Calculated with LDA in SIESTA 5.4.2, the formation energy, density and mean nearest-neighbour distance of 12 crystals of space group P-6m2 that contain niobium are collected in the table below. The column for mean atomic mass is derived from the formula alone.

| crystal | mean atomic mass (u) | formation energy (eV/atom) | density (g/cm³) | mean nearest-neighbour distance (Å) |
|---|---|---|---|---|
| NbVSe4 | 77 | -0.80 | 6.34 | 2.54 |
| NbSbP2I2 | 88 | -0.05 | 6.29 | 2.75 |
| Ta2NbMoS8 | 67 | -1.29 | 6.24 | 2.43 |
| TaNbMo2S8 | 60 | -1.33 | 5.74 | 2.42 |
| NbSbP2Br2 | 73 | -0.19 | 5.79 | 2.69 |
| NbSbP2Cl2 | 58 | -0.30 | 4.95 | 2.63 |
| TaNbW2Se4S4 | 90 | -0.94 | 7.94 | 2.49 |
| NbVS4 | 45 | -1.24 | 4.38 | 2.39 |
| Nb3CN2 | 53 | -1.31 | 8.22 | 2.21 |
| NbBi2SbI2 | 148 | -0.05 | 8.75 | 3.06 |
| CaMg14Nb | 30 | 0.09 | 2.26 | 3.02 |
| NbReMo2S8 | 61 | -1.14 | 5.92 | 2.40 |

As a rule, a higher formation energy goes with a larger mean nearest-neighbour distance in this table, though not in every case. NbVS4 and TaNbMo2S8 go against this tendency. The formation energy of NbVS4 is higher (-1.24 eV/atom against -1.33 eV/atom), but its mean nearest-neighbour distance is smaller (2.39 Å against 2.42 Å). NbReMo2S8 and Ta2NbMoS8 also run against the trend. With -1.14 eV/atom against -1.29 eV/atom, NbReMo2S8 has the higher formation energy, but its mean nearest-neighbour distance of 2.40 Å is smaller than the 2.43 Å found for Ta2NbMoS8.

Whether every crystal listed here can actually be made is not settled by these calculations. Some are known only on paper.